A table of formation energy and longitudinal speed of sound for crystals of space group I-4m2 that contain boron

For 12 crystals of space group I-4m2 that contain boron, the formation energy and longitudinal speed of sound were calculated with PET-OMat-S in UPET, and the table gathers the results.

| crystal | formation energy (eV/atom) | longitudinal speed of sound (km/s) |
|---|---|---|
| B8BiSb3As4 | 0.321 | 6.056 |
| CoPtB2 | −0.071 | 5.253 |
| TbCoAgB2 | −0.063 | 5.272 |
| B8Bi3SbAs4 | 0.460 | 5.484 |
| CoPdB2 | −0.123 | 6.280 |
| In2BP3 | 0.045 | 5.395 |
| FeCoB2 | −0.368 | 8.045 |
| Ga2BAsP2 | −0.153 | 6.111 |
| GaB2PN2 | −0.318 | 9.606 |
| Al2InB5N8 | −0.631 | 9.955 |
| B3PN2 | −0.535 | 12.691 |
| CoNiB2 | −0.293 | 7.694 |

A higher longitudinal speed of sound generally goes with a lower formation energy here, although individual crystals may not follow it. B8BiSb3As4 and CoPtB2 do not fit the pattern. The longitudinal speed of sound of B8BiSb3As4, 6.056 km/s, is higher than that of CoPtB2, 5.253 km/s, but its formation energy is higher: 0.321 eV/atom versus −0.071 eV/atom.